# Computed elastic constant C44, elastic constant C33 and mean nearest-neighbour distance for a set of crystals of space group P-3m1

For each of 8 crystals of space group P-3m1, the elastic constant C44, elastic constant C33 and mean nearest-neighbour distance were calculated using r2SCAN+D3(BJ) as implemented in the unnamed plane-wave code, and the results are collected in the following table.

<table>
<tr><th>crystal</th><th>C44 (GPa)</th><th>C33 (GPa)</th><th>mean nearest-neighbour distance (Å)</th></tr>
<tr><td>PtTeSe</td><td>29.0</td><td>36</td><td>2.613</td></tr>
<tr><td>ScGaAu2O4</td><td>22.0</td><td>440</td><td>2.045</td></tr>
<tr><td>ScInCu2O4</td><td>18.6</td><td>383</td><td>1.899</td></tr>
<tr><td>LuInCu2O4</td><td>15.5</td><td>343</td><td>1.912</td></tr>
<tr><td>NbTeSe</td><td>14.8</td><td>41</td><td>2.682</td></tr>
<tr><td>ScGaAu2S4</td><td>6.9</td><td>310</td><td>2.335</td></tr>
<tr><td>YI</td><td>6.6</td><td>38</td><td>3.108</td></tr>
<tr><td>ScGaAu2Se4</td><td>3.3</td><td>257</td><td>2.453</td></tr>
</table>

Crystals with a larger mean nearest-neighbour distance generally have a lower elastic constant C33, although the trend is not without exceptions. The trend does not hold for ScGaAu2O4 and ScInCu2O4. The mean nearest-neighbour distance is larger for ScGaAu2O4 (2.045 Å) than for ScInCu2O4 (1.899 Å), but the elastic constant C33 of ScGaAu2O4, 440 GPa, is higher than the 383 GPa of ScInCu2O4. Across the table, the mean nearest-neighbour distance is largest for YI (3.108 Å) and smallest for ScInCu2O4 (1.899 Å).

The calculations say nothing about whether all of these crystals can be made. Some of them have so far been described only on paper.